# Table of effective hole mass, band gap and effective electron mass for crystals of space group P2_1/c

Listed below are 11 crystals of space group P2_1/c with their effective hole mass, band gap and effective electron mass, as obtained from PBE calculations in GPAW.

| crystal | hole mass (mₑ) | band gap (eV) | electron mass (mₑ) |
|---|---|---|---|
| HfSiO4 | 2.18 | 3.1 | 1.420 |
| WSe3 | 0.70 | 0.6 | 0.691 |
| HfB2O5 | 3.71 | 4.5 | 2.134 |
| HfSnO4 | 1.78 | 2.4 | 0.370 |
| CaBHO3 | 3.24 | 5.0 | 0.523 |
| Sn2O3 | 1.58 | 1.2 | 0.969 |
| Rb2SrPbBr6 | 0.50 | 2.6 | 0.392 |
| Rb2BaSrBr6 | 1.59 | 4.4 | 0.376 |
| K3GaSe3 | 1.95 | 2.1 | 0.287 |
| Rb2SrSnBr6 | 0.32 | 1.7 | 0.326 |
| Ge2O3 | 1.97 | 1.8 | 0.932 |

Among the listed crystals, the band gap of CaBHO3 is largest and that of WSe3 is smallest, with 5.0 eV and 0.6 eV respectively. The band gap and the effective hole mass largely increase together: the larger the effective hole mass, the larger the band gap in most cases. Against this tendency, the band gap of Ge2O3 (1.8 eV) is smaller than that of Rb2SrPbBr6 (2.6 eV), even though the effective hole mass of Ge2O3 (1.97 mₑ) is larger than that of Rb2SrPbBr6 (0.50 mₑ). Sn2O3 and Rb2BaSrBr6 have nearly the same effective hole mass (1.58 mₑ and 1.59 mₑ), but clearly different values of the band gap (1.2 eV and 4.4 eV). The average band gap differs between the 3 crystals that contain tin (1.8 eV) and the rest of the table (3.0 eV).